The table below lists the calculated mean nearest-neighbour distance, work function and density of states near the Fermi level of 8 films with (111) faces that contain aluminium. All values were obtained with PBE in GPAW 26.7.0.

| crystal | crystal structure | film | mean nearest-neighbour distance (Å) | work function (eV) | DOS within 0.2 eV of the Fermi level (states/eV per atom) |
|---|---|---|---|---|---|
| TiAl2(111) | fluorite | 17.8 Å | 2.6618 | 4.44 | 0.861 |
| Mg2Zr9Al(111) | – | 8 Å, Mg at the surface | 2.9990 | 4.08 | 1.580 |
| Zr9AlTl2(111) | – | 8 Å, Tl at the surface | 3.0063 | 4.08 | 1.692 |
| Al3Ni(111) | Cu3Au type | 11.1 Å | 2.6098 | 4.08 | 0.389 |
| Zr9AlCd2(111) | – | 8 Å, Cd at the surface | 3.0152 | 4.03 | 1.455 |
| Al(111) | fcc | 14.0 Å | 2.8576 | 4.01 | 0.468 |
| Zr3Al(111) | – | 8 Å, Al at the surface | 3.0162 | 4.01 | 1.810 |
| AlCu(111) | – | 8 Å, Al at the surface | 2.5681 | 3.98 | 0.311 |

- The mean nearest-neighbour distance and the density of states near the Fermi level tend to rise together: a larger mean nearest-neighbour distance usually comes with a higher density of states near the Fermi level.
- Against this trend, Zr9AlCd2(111) has a larger mean nearest-neighbour distance than Mg2Zr9Al(111) (3.0152 Å versus 2.9990 Å), and still the density of states near the Fermi level of Zr9AlCd2(111) is lower: 1.455 states/eV per atom against 1.580 states/eV per atom.
- At the upper end of the mean nearest-neighbour distance column stands Zr3Al(111) with 3.0162 Å. At the lower end stands AlCu(111) with 2.5681 Å.